Table of surface energy and mean nearest-neighbour distance: films that contain titanium

Each row gives the calculated surface energy and mean nearest-neighbour distance of one of 15 films that contain titanium (PET-OMat-S, UPET).

```
crystal,crystal structure,film,surface energy (J/m²),mean nearest-neighbour distance (Å)
Hf2TiC3(001),Immm,19.1 Å,3.129,2.21
TiN(110),rock salt,4.5 Å,2.806,2.07
TiMo2(001),Fmmm,19.7 Å,2.692,2.66
TiMoN(11-20),P3m1,6.0 Å,2.515,2.01
TiCo3(111),Cu3Au type,10.2 Å,2.243,2.49
TiW(010),Cmmm,6.8 Å,2.220,2.70
HfTiSi4(110),F222,6.4 Å,1.953,2.51
TiNiGe(100),Pnma,6.2 Å,1.914,2.37
ZrTiSi2(100),Pmn2_1,7.4 Å,1.811,2.52
TiTaAl4(010),Amm2,7.8 Å,1.747,2.76
TiSi2(001),Fddd,4.2 Å,1.627,2.47
TiCu2AgW(110),I4mm,3.8 Å,1.589,2.56
HfTi4N5(001),I4/m,8.7 Å,1.102,2.07
TiIn(11-20),WC type,7.7 Å,0.956,2.81
TiVO4(100),I-4m2,7.5 Å,0.466,1.85
```

Here surface energy and mean nearest-neighbour distance vary without a clear connection. The highest surface energy belongs to Hf2TiC3(001) (3.129 J/m²), the lowest to TiVO4(100) (0.466 J/m²).